For 13 crystals of three elements, the minimum direct gap, shear modulus, Grüneisen parameter and density given below were computed with VASP 6.6.1 at the PBEsol level.

\begin{tabular}{lrrrrr}
\hline
crystal & structure & minimum direct gap (eV) & shear modulus (GPa) & Grüneisen parameter at 300 K & density (g/cm³) \\
\hline
Cd3HgS4 & Cm & 0.6 & 16.7 & 0.321 & 5.5 \\
Mg4Te3Se & P-43m & 2.0 & 12.3 & 0.412 & 3.7 \\
LiInTe2 & I-42d & 1.5 & 10.3 & 0.497 & 4.8 \\
ZnCd3Te4 & P-4m2 & 0.7 & 16.1 & 0.631 & 5.8 \\
ScNbO4 & P2/c & 3.6 & 65.4 & 0.725 & 4.8 \\
Al3BN4 & P-43m & 3.2 & 145.5 & 0.919 & 3.3 \\
NaLi5Sb2 & P3m1 & 1.4 & 20.8 & 1.110 & 3.0 \\
Ca2PI & R-3m & 1.8 & 23.1 & 1.480 & 3.5 \\
Li9BiSb2 & Immm & 0.7 & 26.3 & 1.553 & 4.1 \\
ZrPdSn & half-Heusler & 1.0 & 61.7 & 1.645 & 8.4 \\
Mg4Se3S & Pm-3m & 1.9 & 46.7 & 1.800 & 3.9 \\
Al2GaN3 & P-3m1 & 4.0 & 193.3 & 1.836 & 5.3 \\
GaAlN2 & P4/mmm & 2.2 & 183.4 & 1.958 & 5.8 \\
\hline
\end{tabular}

In general, the Grüneisen parameter is larger where the shear modulus is higher, although the relation is not strict. One departure from the trend concerns ScNbO4 and Ca2PI: the shear modulus of ScNbO4 is higher (65.4 GPa versus 23.1 GPa), yet its Grüneisen parameter (0.725) is smaller than that of Ca2PI (1.480). The 3 crystals that contain tellurium have a mean Grüneisen parameter of 0.513, compared with 1.335 for the remaining entries. Of all entries, GaAlN2 shows the largest Grüneisen parameter, 1.958, whereas the Grüneisen parameter of Cd3HgS4, 0.321, is the smallest.